For 6 sheets that contain molybdenum, ionisation energy, electron affinity and energy above the bulk were calculated with r2SCAN+D3(BJ)-ATM, using the unnamed plane-wave code.

| crystal | form | ionisation energy (eV) | electron affinity (eV) | energy above the bulk (J/m²) |
|---|---|---|---|---|
| CdMoTeO6 | 2 layers | 8.3 | 4.804 | 0.5 |
| NbReMoS6 | single layer | 5.8 | 4.612 | 0.3 |
| MoS2 | single layer | 6.1 | 4.377 | 0.3 |
| MoSeS | 3 layers | 5.4 | 4.147 | 0.3 |
| WMoSe4 | 3 layers | 5.2 | 3.929 | 0.3 |
| MoTeSe | 3 layers | 5.1 | 3.911 | 0.3 |

A higher ionisation energy is mostly found in crystals whose electron affinity is larger. An exception: NbReMoS6 has a larger electron affinity than MoS2 (4.612 eV against 4.377 eV), while its ionisation energy is lower (5.8 eV against 6.1 eV).